Iodine vacancies, computed outward shift of the neighbours, maximum gap near the Fermi level and maximum shift of a host atom

The following table contains the outward shift of the neighbours, maximum gap near the Fermi level and maximum shift of a host atom of 6 iodine vacancies. All values are calculated, using PBE in the unnamed code.

```
crystal,crystal structure,defect,mean outward shift of neighbours (Å),max. gap near the Fermi level (eV),max. shift of a host atom (Å)
AgI,I-4m2,"I vacancy, +3% biaxial strain in the (001) plane, cell of 31 atoms",1.0,1.2,1.004
CsCu2I3,Cmcm,"I vacancy (4-fold site), cell of 23 atoms",-0.2,1.7,0.502
Ag3IBr2,P-3m1,"I vacancy, cell of 23 atoms",0.1,0.6,0.449
TlGeI3,Cmcm,"I vacancy (site 2 of 2), cell of 29 atoms",0.3,1.7,0.353
Hg3AsSe3SI,P6_3mc,"I vacancy, cell of 35 atoms",0.2,1.0,0.247
BiSI,Pnma,"I vacancy, cell of 23 atoms",-0.1,1.3,0.167
```

No clear relation between the outward shift of the neighbours and the maximum gap near the Fermi level is apparent in this table.